### Computed maximum zone-centre phonon frequency without LO shift, minimum optical phonon frequency and mean nearest-neighbour distance of selected crystals of space group I4/mmm

I calculated the maximum zone-centre phonon frequency without LO shift, minimum optical phonon frequency and mean nearest-neighbour distance for 12 crystals of space group I4/mmm with PBE, using GPAW, and list the results below.

| crystal | max. phonon at Γ, no LO shift (cm⁻¹) | min. optical phonon at Γ (cm⁻¹) | mean nearest-neighbour distance (Å) |
|---|---|---|---|
| TiAl3 | 342.83 | 195 | 2.72 |
| WGe2 | 263.27 | 164 | 2.70 |
| BaC2 | 1845.83 | 148 | 1.84 |
| Sc2InN3 | 563.10 | 131 | 2.23 |
| ScAg2 | 203.84 | 119 | 2.93 |
| SrAl4 | 362.88 | 62 | 2.81 |
| BaAg2Se2 | 153.96 | 45 | 2.93 |
| YAg2P2 | 292.97 | 38 | 2.63 |
| CsRb3I2Br2 | 86.40 | 26 | 3.63 |
| Cs2InAuBr6 | 206.24 | −29 | 2.88 |
| AlNi2Se2 | 221.84 | −50 | 2.53 |
| BaAu2Se2 | 139.24 | −62 | 2.94 |

Crystals with a larger mean nearest-neighbour distance mostly have a lower maximum zone-centre phonon frequency without LO shift. SrAl4 goes against this. Its mean nearest-neighbour distance is larger than that of AlNi2Se2 (2.81 Å against 2.53 Å), yet its maximum zone-centre phonon frequency without LO shift is higher (362.88 cm⁻¹ against 221.84 cm⁻¹).

A negative frequency in the table below is an imaginary one, and it shows that the structure is not stable in this arrangement.